This memo covers 16 silicon-doped crystals that contain arsenic. Their distance to the site's neighbours and substitution energy come from PBE calculations run in GPAW 26.7.0 and are given in the table that follows.

| crystal | crystal structure | defect | mean distance to neighbours (Å) | substitution energy (eV) |
|---|---|---|---|---|
| AlAs | zinc blende | Si-doped, cell of 54 atoms | 2.439 | 2.1 |
| Li2Mg3As2S | P4/mmm | Si-doped, cell of 32 atoms | 2.765 | 1.9 |
| Al5GaAs6 | Cm | Si-doped, cell of 36 atoms | 2.436 | 1.9 |
| AlIn2As3 | I-4m2 | Si-doped, cell of 30 atoms | 2.466 | 1.7 |
| AlGa2As3 | C222 | Si-doped, cell of 24 atoms | 2.445 | 1.7 |
| Al3Ga2InAs6 | Cm | Si-doped, cell of 24 atoms | 2.478 | 1.6 |
| Al2Ga3As5 | R3m | Si-doped, cell of 30 atoms | 2.435 | 1.5 |
| InAs | zinc blende | Si-doped, cell of 32 atoms | 2.594 | 1.4 |
| NaSn2As2 | R-3m | Si-doped, cell of 35 atoms | 2.659 | 1.4 |
| Al2BAs3 | P3m1 | Si-doped, cell of 24 atoms | 2.005 | 1.4 |
| Al5SbAs4 | I-4 | Si-doped, cell of 40 atoms | 2.453 | 1.3 |
| GaAs | zinc blende | Si-doped, cell of 32 atoms | 2.443 | 1.3 |
| GaInAs2 | R3m | Si-doped, cell of 28 atoms | 2.467 | 1.3 |
| AlGa4As5 | R3m | Si-doped, cell of 40 atoms | 2.442 | 1.2 |
| Nb4AsP3 | Pmm2 | Si-doped, cell of 32 atoms | 2.589 | 0.8 |
| Cu3AsS4 | Pmn2_1 | Si-doped, cell of 32 atoms | 2.174 | -1.9 |

Knowing the substitution energy of a crystal in this set does not tell you much about its distance to the site's neighbours. The substitution energy spans a range from -1.9 eV for Si-doped Cu3AsS4 up to 2.1 eV for Si-doped AlAs.